The following table collects density of states near the Fermi level, shear modulus and density for 6 crystals that contain copper. These are calculated values, obtained with PBEsol using the unnamed code.

```json
[
  {"crystal": "Cr6Cu2CN (Fm-3m)", "DOS within 0.2 eV of the Fermi level (states/eV per atom)": 1.34, "shear modulus (GPa)": 101.1, "density (g/cm³)": 7.276},
  {"crystal": "V7Cu (Im-3m)", "DOS within 0.2 eV of the Fermi level (states/eV per atom)": 1.26, "shear modulus (GPa)": 55.7, "density (g/cm³)": 6.871},
  {"crystal": "TiCu3 (Fm-3m)", "DOS within 0.2 eV of the Fermi level (states/eV per atom)": 0.73, "shear modulus (GPa)": 45.1, "density (g/cm³)": 7.967},
  {"crystal": "ZrHfCu (I4mm)", "DOS within 0.2 eV of the Fermi level (states/eV per atom)": 0.54, "shear modulus (GPa)": 55.0, "density (g/cm³)": 10.029},
  {"crystal": "ZnCu (CsCl type)", "DOS within 0.2 eV of the Fermi level (states/eV per atom)": 0.24, "shear modulus (GPa)": 37.1, "density (g/cm³)": 8.690},
  {"crystal": "Cu2AgSbSe4 (I-42m)", "DOS within 0.2 eV of the Fermi level (states/eV per atom)": 0.22, "shear modulus (GPa)": 18.3, "density (g/cm³)": 5.937}
]
```

Among the crystals in the table, Cr6Cu2CN has the highest shear modulus (101.1 GPa), and Cu2AgSbSe4 has the lowest shear modulus (18.3 GPa). If we compare the density of states near the Fermi level with the shear modulus, we see a general tendency for a higher density of states near the Fermi level to come with a higher shear modulus. TiCu3 and ZrHfCu are one example that goes against this tendency. TiCu3 has the higher density of states near the Fermi level (0.73 states/eV per atom against 0.54 states/eV per atom), but its shear modulus is lower: 45.1 GPa against 55.0 GPa.